Covered here: 7 crystals of two elements, each with its density of states near the Fermi level, Fermi velocity, elastic constant C33 and shear modulus as calculated by LDA in SIESTA 5.4.2.

| crystal | DOS within 0.2 eV of the Fermi level (states/eV per atom) | mean Fermi velocity (×10⁵ m/s) | C33 (GPa) | shear modulus (GPa) |
|---|---|---|---|---|
| SiSn (P-3m1) | 0.279 | 4.522 | 127.39 | 21.6 |
| Ag3Pd (P-6m2) | 0.345 | 8.987 | 259.21 | 48.5 |
| Au3Pd (P-6m2) | 0.398 | 8.365 | 279.88 | 37.0 |
| SiGe (R-3m) | 0.445 | 11.205 | 172.00 | 54.7 |
| RhW (P4/mmm) | 0.462 | 7.809 | 567.70 | 179.5 |
| NbS (NiAs type) | 0.637 | 5.266 | 384.84 | 113.4 |
| Sc3Hf (P-6m2) | 1.717 | 2.167 | 127.89 | 39.8 |

In general, a higher elastic constant C33 goes with a higher shear modulus in this table. For Au3Pd (elastic constant C33 279.88 GPa, shear modulus 37.0 GPa) and SiGe (elastic constant C33 172.00 GPa, shear modulus 54.7 GPa), the tendency fails: the higher elastic constant C33 belongs to Au3Pd, yet its shear modulus is lower.